## Calculated effective hole mass and mean nearest-neighbour distance for crystals of space group Cmcm

Below you will find effective hole mass and mean nearest-neighbour distance of 8 crystals of space group Cmcm. The numbers come from PBE calculations run in Quantum ESPRESSO 7.5. Unlike the other columns, mean atomic mass follows from the chemical formula alone.

```
crystal,hole mass (mₑ),mean nearest-neighbour distance (Å),mean atomic mass (u)
KAu2Br3,0.9,2.671,112
K2AgBi,1.3,3.239,99
SrCuBiO3,1.4,2.224,68
K2CuAs,1.7,2.887,54
RbHO,2.1,1.578,34
MgGe2O5,2.2,1.886,31
Y3ReO8,2.3,2.038,48
TaSbO5,2.5,1.909,55
```

Sorting by mean atomic mass mostly sorts by effective hole mass in reverse: crystals with a higher mean atomic mass generally show a smaller effective hole mass. TaSbO5 and RbHO are a case where it does not hold. TaSbO5 has 55 u for mean atomic mass and RbHO has 34 u, yet the effective hole mass of TaSbO5 is larger, at 2.5 mₑ against 2.1 mₑ.

For K2CuAs and TaSbO5 the mean atomic mass is almost equal (54 u vs. 55 u), whereas the effective hole mass is clearly different (1.7 mₑ vs. 2.5 mₑ). For effective hole mass, the range runs from 0.9 mₑ for KAu2Br3 up to 2.5 mₑ for TaSbO5. Averaged over the 3 crystals that contain potassium, the effective hole mass is 1.3 mₑ. The others average 2.1 mₑ.